### Table of density, lattice parameter c and volume per atom for crystals of space group I4_1/a that contain sulfur

The density, lattice parameter c and volume per atom of 7 crystals of space group I4_1/a that contain sulfur were calculated with PET-OMAD-S, using UPET, and are given in the table. The mean atomic mass column comes from the formula, not from the calculations.

| crystal | mean atomic mass (u) | density (g/cm³) | c (Å) | volume per atom (Å³) |
|---|---|---|---|---|
| BaMoS4 | 60.3 | 3.7 | 16.342 | 27.063 |
| ZrHfS4 | 66.3 | 5.4 | 12.760 | 20.210 |
| SrWS4 | 66.6 | 4.4 | 15.424 | 25.068 |
| LuNbS4 | 66.0 | 5.2 | 13.563 | 21.076 |
| WPbS4 | 86.5 | 5.9 | 15.414 | 24.539 |
| LaNbS4 | 60.0 | 4.1 | 14.676 | 24.197 |
| SrMoS4 | 52.0 | 3.5 | 15.538 | 24.823 |

Volume per atom is largest for BaMoS4 (27.063 Å³) and smallest for ZrHfS4 (20.210 Å³). On the whole, volume per atom follows lattice parameter c: the larger the lattice parameter c, the larger the volume per atom, with exceptions. SrMoS4 and SrWS4 go against this: SrMoS4 has the larger lattice parameter c (15.538 Å against 15.424 Å) but the smaller volume per atom (24.823 Å³ against 25.068 Å³).